For 14 crystals that contain carbon, density and volume per atom were calculated with the unnamed code at the PBE level, and the results are collected below. Unlike the other columns, the mean atomic mass comes from the formula and not from the calculations.

```
crystal  structure  density (g/cm³)  volume per atom (Å³)  mean atomic mass (u)
Ca2C      P6_3/mmc             1.98                  25.8                    31
Ta5C        P4/mmm            13.94                  18.2                   153
TaMo2C3        R3m             6.79                  16.7                    68
ZnC2        P6/mmm             3.06                  16.2                    30
Si3C           R3m             2.72                  14.7                    24
Hf5C3        Im-3m            13.20                  14.6                   116
Sn2C3        P-3m1             6.33                  14.3                    55
Be4Ga2C       P4mm             3.31                  13.5                    27
LiAgC       P4/mmm             5.35                  13.1                    42
Zr3TiC4      Pm-3m             6.18                  12.4                    46
Si3C          Cmmm             3.26                  12.3                    24
ZrTi3C4     I4/mmm             5.36                  11.0                    35
ZrC2        P6/mmm             6.51                   9.8                    38
SiC7          P3_1             3.39                   6.9                    14
```

With some exceptions, the crystals whose density is higher also show a higher mean atomic mass. For SiC7 and Ca2C, things go the other way: SiC7 leads in density with 3.39 g/cm³ against 1.98 g/cm³, but its mean atomic mass is lower, at 14 u compared with 31 u. Volume per atom decides the comparison here: 25.8 Å³ for Ca2C against 6.9 Å³ for SiC7. Density is mean atomic mass divided by this volume, so Ca2C ends up less dense even though its atoms are heavier. Densities from PBE are usually slightly too low, since the volumes it gives are slightly larger than measured.